### Table of minimum direct gap and electron affinity for films with (11-20) faces

I used VASP with r2SCAN to calculate the minimum direct gap and electron affinity of 13 films with (11-20) faces, and the table lists the results. The structures used here had previously been relaxed with PBE.

```
crystal            crystal structure                    film  minimum direct gap (eV)  electron affinity (eV)
SnGeSiC(11-20)                  P3m1                   7.5 Å                    0.332                   4.400
KYS2(11-20)                     R-3m                   4.1 Å                    3.556                   2.036
Al2In2SbP3(11-20)                  –  8 Å, Sb at the surface                    1.693                   3.783
La2Se2S(11-20)                 P-6m2                   7.0 Å                    1.092                   2.544
B2SbP(11-20)                    P3m1                   8.7 Å                    0.862                   4.489
AlGaBiSb(11-20)                    –  9 Å, Bi at the surface                    0.981                   3.840
LiAlO2(11-20)                   R-3m                   5.7 Å                    4.202                   2.111
MgZnO2(11-20)                    R3m                   6.5 Å                    2.575                   3.371
CdTe(11-20)                 wurtzite                  11.6 Å                    1.832                   3.816
AlInAsP(11-20)                   R3m                   8.2 Å                    1.838                   3.918
Zn4CdSe5(11-20)                  R3m                   4.1 Å                    2.652                   3.457
ZnS(11-20)                       R3m                   7.7 Å                    3.090                   3.367
LiBiO3(11-20)                   R-3c                   8.2 Å                    0.395                   7.186
```

A larger electron affinity usually goes with a smaller minimum direct gap in this table. AlInAsP(11-20) does not fit this tendency: its electron affinity is larger than that of La2Se2S(11-20) (3.918 eV against 2.544 eV), yet its minimum direct gap is larger (1.838 eV against 1.092 eV).

Taking the 3 crystals that contain sulfur as a group, I obtain a mean electron affinity of 2.649 eV, against 4.037 eV for all other entries. The electron affinity ranges from 2.036 eV for KYS2(11-20) to 7.186 eV for LiBiO3(11-20).